### Crystals of space group I4/mmm: maximum atomic spin moment, degree of spin polarisation near the Fermi level and density of states near the Fermi level

I ran vdW-DF2 calculations in SIESTA 5.4.2 on 7 crystals of space group I4/mmm, and the table below collects their maximum atomic spin moment, degree of spin polarisation near the Fermi level and density of states near the Fermi level. I used structures that had already been relaxed with PBE. The mean atomic mass is not a calculated result. It follows directly from the formula.

```
crystal   mean atomic mass (u)  max. spin moment of an atom (μB)  degree of spin polarisation (%)  DOS within 0.2 eV of the Fermi level (states/eV per atom)
La2NiO4                   57.2                             0.872                               49                                                      0.293
La2CoO4                   57.2                             1.491                               66                                                      0.371
La2CrO4                   56.3                             2.273                               59                                                      0.386
CaMn2Ge2                  59.0                             2.423                               32                                                      0.530
CaMn2Pb2                 112.9                             3.857                               37                                                      0.823
CaMn2Ga2                  57.9                             3.024                               54                                                      0.834
Fe4Pd                     66.0                             2.834                               71                                                      0.906
```

Where the density of states near the Fermi level is higher, the maximum atomic spin moment is usually larger too. I note an exception in Fe4Pd and CaMn2Pb2. The density of states near the Fermi level is 0.906 states/eV per atom for Fe4Pd and 0.823 states/eV per atom for CaMn2Pb2, and the maximum atomic spin moment is 2.834 μB and 3.857 μB, so the maximum atomic spin moment of Fe4Pd is smaller. For density of states near the Fermi level, the range runs from 0.293 states/eV per atom for La2NiO4 up to 0.906 states/eV per atom for Fe4Pd.